This report covers 10 crystals of space group R3m. Their elastic constant C12 and density were obtained from PET-MAD-S 1.6 calculations carried out in UPET and are given in the following table.

```
crystal      C12 (GPa)  density (g/cm³)
BaAsH             21.6              4.5
In5BiSb3P         29.2              5.8
AlGa4Sb3As2       32.3              5.1
Si3Ge4Pb          40.1              5.1
Ga7AsP6           44.2              4.3
Cd2Sn2Se3S        45.0              6.2
LiPTe2            55.2              4.1
Cu5SeS4           76.3              4.9
TiVC              86.4              5.1
TaWMoC2          175.8             13.4
```

The values of density are bounded by those of TaWMoC2 and LiPTe2, at 13.4 g/cm³ and 4.1 g/cm³ respectively. The data do not show any evident connection between the elastic constant C12 and the density.